## Effective electron mass and band gap of crystals of four elements

Here we look at 11 crystals of four elements. Their effective electron mass and band gap were calculated in VASP 6.6.1 with mBJ, and the table below shows the results. The structures entering these calculations come from an earlier relaxation with PBEsol. Only the mean atomic mass stands apart here, as it is obtained from the formula and not from the calculations.

| crystal | electron mass (mₑ) | band gap (eV) | mean atomic mass (u) |
|---|---|---|---|
| Mg2ZnCdSe4 (R-3m) | 0.279 | 1.6 | 68 |
| Al2GaSb2P (P3m1) | 0.181 | 0.8 | 66 |
| MgZnPbS3 (P3m1) | 0.400 | 1.6 | 66 |
| GePbN2O (Cm) | 0.369 | 1.7 | 65 |
| Sr2TiSnS6 (P-3m1) | 0.696 | 0.9 | 53 |
| Li2BiSbO6 (R3) | 0.718 | 3.0 | 44 |
| ScGa2InO6 (P-3m1) | 0.432 | 4.2 | 40 |
| YAl2InN4 (P3m1) | 0.345 | 2.4 | 39 |
| LiLaMo2O8 (I-4) | 2.598 | 4.1 | 39 |
| ScTaSi2O8 (I-4m2) | 2.829 | 5.1 | 34 |
| ScZnAlO4 (R3m) | 0.813 | 3.8 | 29 |

There is a general tendency in the table for the band gap to decrease as the mean atomic mass increases. Not every pair follows the trend. Compare ScGa2InO6 and ScZnAlO4: the mean atomic mass is 40 u for ScGa2InO6 and 29 u for ScZnAlO4, while the band gap is 4.2 eV and 3.8 eV, so here the band gap is larger for the crystal whose mean atomic mass is higher.